**Table of maximum gap near the Fermi level and maximum shift of a host atom for point defects in crystals that contain antimony**

The table lists the maximum gap near the Fermi level and maximum shift of a host atom of 11 point defects in crystals that contain antimony, calculated with r2SCAN in GPAW.

| crystal | crystal structure | defect | max. gap near the Fermi level (eV) | max. shift of a host atom (Å) |
|---|---|---|---|---|
| Al2GaSbAs2 | P3m1 | Ga-on-Al antisite (next to 1 As and 3 Sb), cell of 24 atoms | 0.39 | 0.019 |
| LuNiSb | half-Heusler | Lu vacancy, cell of 23 atoms | 0.30 | 0.055 |
| LuScNi2Sb2 | R3m | Lu vacancy, cell of 23 atoms | 0.34 | 0.065 |
| Al3SbAs2 | P3m1 | Al vacancy (next to 4 As), cell of 23 atoms | 1.25 | 0.115 |
| AlGa2Sb3 | Pm | Al vacancy (site 2 of 2), cell of 23 atoms | 0.47 | 0.249 |
| NaSbTe2 | R-3m | Cu interstitial, cell of 29 atoms | 0.83 | 0.281 |
| Ga3Sb2As | I-4m2 | F interstitial, cell of 31 atoms | 0.33 | 0.286 |
| Al2SbAs | R3m | Sb-on-Al antisite (next to 3 As and 1 Sb), cell of 28 atoms | 0.82 | 0.345 |
| GeSb2Te2Se2 | – | Te vacancy (3-fold site), sheet, cell of 27 atoms | 0.65 | 0.407 |
| Al3Ga3SbAs5 | Cm | H interstitial, cell of 25 atoms | 0.72 | 0.416 |
| Al6SbAs4P | C222 | Sb interstitial, cell of 25 atoms | 0.24 | 1.472 |

The Sb interstitial in Al6SbAs4P tops the table in maximum shift of a host atom with 1.472 Å, while the Ga-on-Al antisite in Al2GaSbAs2 is at the bottom with 0.019 Å. There is no clear link between maximum gap near the Fermi level and maximum shift of a host atom here.